## Comparing formation energy, volume per atom and transverse speed of sound across crystals of space group P-3m1

To get a feel for how such data can be read, we start from a table of 14 crystals of space group P-3m1. Their formation energy, volume per atom and transverse speed of sound were calculated with LDA in GPAW.

```json
[
  {"crystal": "TaMoC2", "formation energy (eV/atom)": -0.1306, "volume per atom (Å³)": 10.642, "transverse speed of sound (km/s)": 4.21},
  {"crystal": "TaNbC2", "formation energy (eV/atom)": -0.2791, "volume per atom (Å³)": 11.311, "transverse speed of sound (km/s)": 3.98},
  {"crystal": "HfTaC2", "formation energy (eV/atom)": -0.3996, "volume per atom (Å³)": 11.939, "transverse speed of sound (km/s)": 3.61},
  {"crystal": "Y2InN3", "formation energy (eV/atom)": -1.4031, "volume per atom (Å³)": 13.270, "transverse speed of sound (km/s)": 3.82},
  {"crystal": "LiMg2Ag3", "formation energy (eV/atom)": -0.2540, "volume per atom (Å³)": 16.193, "transverse speed of sound (km/s)": 1.99},
  {"crystal": "Sc3Ag2Ir", "formation energy (eV/atom)": -0.5701, "volume per atom (Å³)": 17.515, "transverse speed of sound (km/s)": 2.14},
  {"crystal": "Y3C2Br", "formation energy (eV/atom)": -0.9404, "volume per atom (Å³)": 18.337, "transverse speed of sound (km/s)": 3.26},
  {"crystal": "Mg2SnS3", "formation energy (eV/atom)": -1.1876, "volume per atom (Å³)": 19.055, "transverse speed of sound (km/s)": 3.32},
  {"crystal": "Y3AgIr2", "formation energy (eV/atom)": -0.6820, "volume per atom (Å³)": 19.715, "transverse speed of sound (km/s)": 2.06},
  {"crystal": "Cd2SnS3", "formation energy (eV/atom)": -0.5859, "volume per atom (Å³)": 20.272, "transverse speed of sound (km/s)": 2.39},
  {"crystal": "CdPb2Se3", "formation energy (eV/atom)": -0.4946, "volume per atom (Å³)": 25.335, "transverse speed of sound (km/s)": 1.76},
  {"crystal": "BaMg2As2", "formation energy (eV/atom)": -0.9748, "volume per atom (Å³)": 25.689, "transverse speed of sound (km/s)": 2.92},
  {"crystal": "BaMg2Sb2", "formation energy (eV/atom)": -0.8087, "volume per atom (Å³)": 30.558, "transverse speed of sound (km/s)": 2.43},
  {"crystal": "BaMg2Bi2", "formation energy (eV/atom)": -0.6823, "volume per atom (Å³)": 32.306, "transverse speed of sound (km/s)": 1.97}
]
```

If we sort the table by transverse speed of sound, TaMoC2 comes out on top with 4.21 km/s, and CdPb2Se3 sits at the bottom with 1.76 km/s. The volume per atom and the transverse speed of sound generally move in opposite directions here: where the volume per atom is larger, the transverse speed of sound is usually lower. Not every pair follows the trend, however. BaMg2As2 has a larger volume per atom than LiMg2Ag3, with 25.689 Å³ compared with 16.193 Å³, but its transverse speed of sound of 2.92 km/s is higher than the 1.99 km/s of LiMg2Ag3. It can also help to split the table into groups. The 3 crystals that contain tantalum have a mean transverse speed of sound of 3.93 km/s, while the rest have a mean of 2.55 km/s. Looking only at the volume per atom, we could hardly tell CdPb2Se3 (25.335 Å³) from BaMg2As2 (25.689 Å³). Their transverse speed of sound, on the other hand, is clearly different, with 1.76 km/s and 2.92 km/s. Going down a group of the periodic table, the transverse speed of sound drops steadily in the series BaMg2As2 2.92 km/s, BaMg2Sb2 2.43 km/s, BaMg2Bi2 1.97 km/s.

With LDA, the calculated volumes are usually a bit smaller than the measured ones, and the densities are therefore slightly high.